The defect formation energy and maximum shift of a host atom of 12 point defects in crystals that contain aluminium are shown below. They were computed with the unnamed plane-wave code at the PBE level.

| crystal | crystal structure | defect | defect formation energy (eV) | max. shift of a host atom (Å) |
|---|---|---|---|---|
| GaAlP2 | P-4m2 | Ga-on-P antisite, cell of 32 atoms | 3.19 | 0.13 |
| AlCuSeS | Cm | S-on-Se antisite, −2.25% biaxial strain in the (11-20) plane, cell of 36 atoms | -0.27 | 0.07 |
| Al8CoCuRu2 | P4/mmm | Ru vacancy (next to 8 Al and 2 Co), cell of 23 atoms | 2.47 | 0.07 |
| Al3NiCu2 | P2/m | Al vacancy (site 4 of 4), cell of 23 atoms | 1.19 | 0.17 |
| AlCuSnO4 | Imma | Sn-on-Al antisite, cell of 28 atoms | 3.98 | 0.36 |
| Al4Bi2O9 | Pbam | O vacancy (site 2 of 4), cell of 29 atoms | 6.32 | 0.18 |
| AlGaIn2N4 | I-4 | N vacancy, cell of 31 atoms | 2.39 | 0.24 |
| YAlO3 | R32 | Y interstitial, cell of 41 atoms | 3.16 | 1.16 |
| Al2CuIr | Cmme | Cu-on-Ir antisite, cell of 32 atoms | 2.76 | 0.08 |
| Al2O3 | C2/m | Al vacancy (6-fold site), cell of 29 atoms | 12.18 | 0.37 |
| AlInP2 | R3m | Al vacancy (site 3 of 4), cell of 47 atoms | 4.87 | 0.39 |
| AlGaIn2O6 | P-6m2 | Al-on-Ga antisite, cell of 40 atoms | -2.77 | 0.06 |

The defect formation energy ranges from -2.77 eV for the Al-on-Ga antisite in AlGaIn2O6 to 12.18 eV for the Al vacancy in Al2O3. The maximum shift of a host atom and the defect formation energy tend to rise together. A larger maximum shift of a host atom usually goes with a higher defect formation energy.

The Y interstitial in YAlO3 and the O vacancy in Al4Bi2O9 are an exception. The Y interstitial in YAlO3 has the larger maximum shift of a host atom (1.16 Å against 0.18 Å). Yet its defect formation energy is lower, at 3.16 eV against 6.32 eV. The comparison of the N vacancy in AlGaIn2N4 with the Ga-on-P antisite in GaAlP2 also runs against the tendency. The maximum shift of a host atom of the N vacancy in AlGaIn2N4 is 0.24 Å, and that of the Ga-on-P antisite in GaAlP2 is 0.13 Å. The defect formation energy of the N vacancy in AlGaIn2N4, however, is lower, at 2.39 eV compared with 3.19 eV. The defect energies assume neutral defects. Atoms are exchanged with the pure elements.